Results for crystals of space group R3m that contain tellurium: density, formation energy and volume per atom

For 16 crystals of space group R3m that contain tellurium, the density, formation energy and volume per atom were calculated with PET-OMat-S, using UPET. The values are collected below. Mean atomic masses are given for comparison. They follow from the formula and are not an output of the calculations.

```
crystal      density (g/cm³)  formation energy (eV/atom)  mean atomic mass (u)  volume per atom (Å³)
Mg5TeSe2S2               2.9                       -1.21                 47.12                26.704
Mg2Zn2TeSe3              4.2                       -0.85                 67.99                26.931
Zn3Cd2Te2S3              4.9                       -0.54                 77.23                26.199
BeCdTeSe                 6.3                       -0.16                 82.00                21.515
NiCuTeSe                 7.6                       -0.08                 82.20                17.849
LiSnTeSe                 5.4                       -0.60                 83.06                25.393
Cd5Hg2TeS6               5.5                       -0.45                 91.66                27.697
CuRuTeSe                 8.1                        0.12                 92.80                18.987
MnCdTeSe                 5.1                       -0.38                 93.48                30.686
MnZnTe2                  5.1                       -0.29                 93.88                30.865
MgCd4Te2Se3              5.0                       -0.65                 96.61                31.848
BiSbTe2S                 6.8                        0.06                123.60                30.199
Cd3HgTe3Se               6.0                       -0.41                124.95                34.853
CuBiTe2                  6.6                        0.00                131.93                33.393
CdPbTe2                  5.7                       -0.33                143.70                42.133
BiTe3                    7.4                        0.06                147.94                33.172
```

As a tendency, the crystals with the higher densities are also those with the higher formation energies, with some exceptions. This does not hold for Cd3HgTe3Se against MnZnTe2. With 6.0 g/cm³ its density is higher than the 5.1 g/cm³ of MnZnTe2, but its formation energy is lower: -0.41 eV/atom compared with -0.29 eV/atom. The mean density is 4.0 g/cm³ for the 3 crystals that contain magnesium and 6.2 g/cm³ for those that do not. No crystal here has a density above that of CuRuTeSe, which is 8.1 g/cm³, and none has one below that of Mg5TeSe2S2, which is 2.9 g/cm³.